For 16 crystals of space group Cmcm I computed the density, minimum direct gap and mean nearest-neighbour distance using PBE as implemented in Quantum ESPRESSO. The values are collected below. Unlike the other columns, the mean atomic mass needs no calculation, since the formula fixes it.

| crystal | density (g/cm³) | mean atomic mass (u) | minimum direct gap (eV) | mean nearest-neighbour distance (Å) |
|---|---|---|---|---|
| LiBF4 | 2.217 | 15.6 | 8.4 | 1.51 |
| Li4TiO4 | 2.533 | 15.5 | 4.6 | 1.89 |
| RbHO | 3.038 | 34.2 | 2.9 | 1.58 |
| C | 3.224 | 12.0 | 3.6 | 1.53 |
| KZrCuS3 | 3.646 | 48.3 | 0.6 | 2.50 |
| AgBF4 | 3.683 | 32.4 | 3.2 | 1.61 |
| NaNbO3 | 4.476 | 32.8 | 1.8 | 2.10 |
| SrLi2Nb2O7 | 4.592 | 33.3 | 1.8 | 2.02 |
| MgMn2O4 | 4.804 | 28.3 | 0.4 | 1.94 |
| Na2AuP | 5.116 | 68.5 | 0.4 | 2.68 |
| SrCuBiS3 | 5.488 | 76.1 | 1.5 | 2.57 |
| RbAu2Br3 | 5.799 | 119.9 | 1.4 | 2.82 |
| CsAu2Br3 | 5.844 | 127.8 | 1.5 | 2.85 |
| SrBiBrO2 | 6.148 | 81.7 | 3.4 | 2.52 |
| WO3 | 6.692 | 58.0 | 1.5 | 1.82 |
| CaBi2O4 | 7.768 | 74.6 | 1.4 | 2.36 |

Of all entries, CsAu2Br3 comes out with the largest mean nearest-neighbour distance (2.85 Å), while LiBF4 has the smallest (1.51 Å). Crystals with a higher mean atomic mass mostly have a larger mean nearest-neighbour distance as well, though not without exceptions. An exception I find is RbHO, whose mean atomic mass (34.2 u) is higher than that of MgMn2O4 (28.3 u) while its mean nearest-neighbour distance (1.58 Å) is smaller than that of MgMn2O4 (1.94 Å). Another case that does not fit is WO3 compared with NaNbO3. The mean atomic mass of WO3 is higher (58.0 u for WO3, 32.8 u for NaNbO3), while its mean nearest-neighbour distance is smaller (1.82 Å for WO3, 2.10 Å for NaNbO3).